**Films that contain silicon and their surface energy, mean nearest-neighbour distance, minimum direct gap and electron affinity**

I ran 6 films that contain silicon through VASP at the HSE06 level. The table gives their surface energy, mean nearest-neighbour distance, minimum direct gap and electron affinity.

| crystal | crystal structure | film | surface energy (J/m²) | mean nearest-neighbour distance (Å) | minimum direct gap (eV) | electron affinity (eV) |
|---|---|---|---|---|---|---|
| Cu2SiSeS2(010) | Imm2 | 16.5 Å | 0.26 | 2.19 | 1.449 | 3.844 |
| CdAg2SiTe4(100) | I-42m | 12.5 Å | 0.42 | 2.60 | 1.647 | 4.327 |
| GaSiO3(11-20) | P-31m | 9.4 Å | 1.19 | 1.76 | 4.766 | 3.428 |
| LiInSi2O6(001) | C2/c | 7.6 Å | 1.43 | 1.68 | 3.292 | 3.801 |
| SiGeN2O(010) | Cc | 5.6 Å | 1.98 | 1.66 | 3.584 | 3.669 |
| SiN2(110) | Pa-3 | 9.4 Å | 4.79 | 1.58 | 2.128 | 4.408 |

Crystals with a higher surface energy mostly have a smaller mean nearest-neighbour distance. It's a tendency, not a rule. Compare CdAg2SiTe4(100) with Cu2SiSeS2(010). CdAg2SiTe4(100) has a higher surface energy (0.42 J/m² against 0.26 J/m²). Its mean nearest-neighbour distance, though, is larger: 2.60 Å against 2.19 Å. Of all these crystals, CdAg2SiTe4(100) has the largest mean nearest-neighbour distance and SiN2(110) the smallest. The values are 2.60 Å and 1.58 Å.